# Formation energy, volume per atom and density of crystals of space group P2/m

The following values of the formation energy, volume per atom and density refer to 15 crystals of space group P2/m and were obtained from PBEsol calculations performed with VASP. Unlike the other columns, the mean atomic mass is obtained from the formula alone and not from the calculations.

| crystal | formation energy (eV/atom) | volume per atom (Å³) | mean atomic mass (u) | density (g/cm³) |
|---|---|---|---|---|
| Al3Cu3AgPt5 | -0.612 | 13.8 | 113 | 13.6 |
| In4CuAu3 | -0.165 | 21.0 | 139 | 11.0 |
| W2Si3Ge | -0.327 | 13.8 | 87 | 10.5 |
| Al2CoPt | -0.772 | 12.8 | 77 | 10.0 |
| PtSnO4 | -1.159 | 11.5 | 63 | 9.1 |
| TaVTe4 | -0.320 | 25.2 | 124 | 8.2 |
| Ru3WO8 | -1.383 | 10.6 | 51 | 8.0 |
| GaCd4AgO6 | -1.027 | 12.5 | 60 | 8.0 |
| TiRu2WO8 | -1.845 | 10.6 | 47 | 7.3 |
| ZrHf3Se8 | -1.196 | 24.3 | 105 | 7.2 |
| Sr4ZrHf2SnO12 | -3.203 | 13.5 | 55 | 6.8 |
| BaSrSb4O12 | -2.003 | 15.3 | 50 | 5.5 |
| CrFeB8 | -0.294 | 7.1 | 19 | 4.5 |
| Li4YNbN4 | -1.056 | 10.1 | 27 | 4.4 |
| TiAl | -0.332 | 15.9 | 37 | 3.9 |

For most pairs of crystals in the table, the one with the higher mean atomic mass also has the larger volume per atom. PtSnO4 and TiAl illustrate that the relation is not strict: PtSnO4 has the higher mean atomic mass of the two (63 u against 37 u), yet the smaller volume per atom (11.5 Å³ against 15.9 Å³).

A further exception is Al2CoPt, whose mean atomic mass is higher than that of BaSrSb4O12 (77 u against 50 u), yet whose volume per atom, at 12.8 Å³, is smaller than the 15.3 Å³ found for BaSrSb4O12. At the upper end of the volume per atom values stands TaVTe4, with 25.2 Å³. At the lower end stands CrFeB8, with 7.1 Å³.